**Entropy at 298 K, c-axis thermal expansion coefficient at 300 K and maximum zone-centre phonon frequency without LO shift for a set of crystals of two elements**

Using PET-OMAD-S in UPET, I worked out the entropy at 298 K, c-axis thermal expansion coefficient at 300 K and maximum zone-centre phonon frequency without LO shift for 7 crystals of two elements, and these calculated values make up the table below.

```
crystal  structure  entropy at 298 K (J/(K·mol of atoms))  c-axis thermal expansion coefficient at 300 K (×10⁻⁶/K)  max. phonon at Γ, no LO shift (cm⁻¹)
PtBi     NiAs type                                  48.73                                                    -6.21                                 166.7
BaGe2    CdI2 type                                  41.32                                                     9.14                                 213.6
AlAg     NiAs type                                  34.93                                                     4.92                                 265.1
WSi2        P6_222                                  23.14                                                     6.20                                 408.0
Si7Ge          R3m                                  21.38                                                     2.04                                 497.6
BeS       wurtzite                                  15.33                                                     6.95                                 611.6
AlN            R3m                                  10.34                                                     4.03                                 836.1
```

The order of the crystals by maximum zone-centre phonon frequency without LO shift is the exact reverse of their order by entropy at 298 K. The maximum zone-centre phonon frequency without LO shift ranges from 166.7 cm⁻¹ for PtBi up to 836.1 cm⁻¹ for AlN.